### Calculated electron affinity, band gap and ionisation energy of sheets that contain sulfur

For 7 sheets that contain sulfur I have computed the electron affinity, band gap and ionisation energy with HSEsol, using VASP. The results are collected in the table below. The crystal structures used here had previously been relaxed with LDA.

| crystal | electron affinity (eV) | band gap (eV) | ionisation energy (eV) |
|---|---|---|---|
| HfSnS4 | 6.098 | 1.0 | 7.141 |
| Pb2SeS | 2.852 | 1.8 | 4.666 |
| SbSBr | 5.347 | 0.9 | 6.278 |
| Sn2SeS | 3.109 | 1.5 | 4.612 |
| Ge2SeS | 3.095 | 1.5 | 4.600 |
| WMoS4 | 3.840 | 2.4 | 6.244 |
| GeS | 4.257 | 1.0 | 5.231 |

By and large, band gap and electron affinity run against each other in this table. Consider WMoS4 and Ge2SeS. The band gap is 2.4 eV for WMoS4 and 1.5 eV for Ge2SeS, so WMoS4 has the larger band gap. Its electron affinity, however, is larger: 3.840 eV, as against 3.095 eV.